The table below lists the isotopically pure lattice thermal conductivity at 300 K and elastic constant C33 of 11 crystals that contain oxygen, all calculated with PBEsol in Quantum ESPRESSO 7.5.

```
crystal	structure	lattice thermal conductivity at 300 K, single isotopes (W/(m K))	C33 (GPa)
HfO2	rutile	23.8	488
CuRhO2	R-3m	65.6	424
CuScO2	R-3m	14.3	395
Al2CO	I-42d	43.2	264
LiBO2	I-42d	34.0	227
CdP2O6	P-31m	16.8	219
NaBO2	I-42d	10.1	188
Y2O3	P-3m1	5.5	182
KYO2	R-3m	8.5	146
RbTlO2	R-3m	3.9	133
CaGeO3	R-3c	2.2	78
```

As a rule, though not in every case, the crystals with a higher isotopically pure lattice thermal conductivity at 300 K are also those with a higher elastic constant C33. Al2CO and HfO2 go against this tendency: with an isotopically pure lattice thermal conductivity at 300 K of 43.2 W/(m K), Al2CO exceeds HfO2 (23.8 W/(m K)) in this respect, yet its elastic constant C33, 264 GPa, is lower than that of HfO2, 488 GPa.